Change in volume per atom and distance to the site's neighbours of point defects in crystals that contain vanadium

The table lists change in volume per atom and distance to the site's neighbours for 8 point defects in crystals that contain vanadium, calculated with PET-OMAD-S in UPET 0.3.1.

```
crystal  crystal structure                      defect  change in volume (%)  mean distance to neighbours (Å)
ZrHfV4               F-43m   W-doped, cell of 24 atoms                -1.506                            2.962
V2AlC             P6_3/mmc  Hg-doped, cell of 32 atoms                 1.325                            2.834
V3Pd                 Pm-3n                    16.7% Mo                 2.382                            2.784
VIr                 P4/mmm  Ru-doped, cell of 32 atoms                -0.091                            2.666
ZrVC2               P4/mmm   B-doped, cell of 32 atoms                 0.440                            2.256
TaNbVN3               Amm2                     16.7% C                 0.663                            2.155
Ta2VN3                  P3                      25% Ti                -1.878                            2.135
V3CN2                P-3m1   B-doped, cell of 24 atoms                 0.628                            2.096
```

No clear link between change in volume per atom and distance to the site's neighbours appears in these data. For the 3 crystals that contain nitrogen, the distance to the site's neighbours averages 2.129 Å. The remaining crystals average 2.700 Å.